Band gaps, computed for crystals that contain oxygen

Listed here are 9 crystals that contain oxygen with their band gaps. The values come from calculations with LDA, run in GPAW. Structural relaxation preceded these calculations and was done with PBEsol. Mean atomic masses in the table come directly from the formulas, not from the calculations.

```
crystal	structure	band gap (eV)	mean atomic mass (u)
HfO2	P2_12_12	3.6	70.2
KBrO3	R3m	3.5	33.4
La2GePbO6	P4/mmm	0.0	65.4
BaCuO3	P6_3/mmc	0.0	49.8
TiGeO4	Cmmm	1.2	30.7
InCd2SbO2	I4/mmm	0.0	82.2
LuSc2AlO6	P-6m2	3.4	38.8
PbZrO3	I4/mcm	2.0	69.3
SrO2	I4/mmm	2.7	39.9
```

The mean atomic mass gives little guide to the band gap here. Close in mean atomic mass at 70.2 u and 69.3 u, HfO2 and PbZrO3 stand well apart in band gap, at 3.6 eV and 2.0 eV.